The following table gives calculated values for 9 crystals that contain oxygen: the minimum direct gaps, obtained with SCAN in VASP. All crystal structures had first been relaxed with PBEsol, and the calculations start from these. Note on the mass column: these values follow from the formulas and are not calculated results.

```
crystal     structure  mean atomic mass (u)  minimum direct gap (eV)
ZrSn2Pb3O9       Amm2                    73                      3.3
HfO2             Pbcn                    70                      5.2
HfO2             Pbca                    70                      4.5
LuTaO4           P2/c                    70                      4.8
ZrTiPb2O6        Pmm2                    65                      2.7
MgZn2CdO4         R3m                    41                      0.9
Cs2MgS2O6        R-3m                    41                      5.4
MgZn3O4          Amm2                    36                      1.7
Li8TiO6        P6_3cm                    13                      4.6
```

The largest minimum direct gap belongs to Cs2MgS2O6, at 5.4 eV. The smallest minimum direct gap belongs to MgZn2CdO4, at 0.9 eV. Comparing the mean atomic mass with the minimum direct gap, no clear pattern appears in these data. If we take only the 3 crystals that contain magnesium, the mean minimum direct gap is 2.7 eV. The crystals outside this group give a mean of 4.2 eV.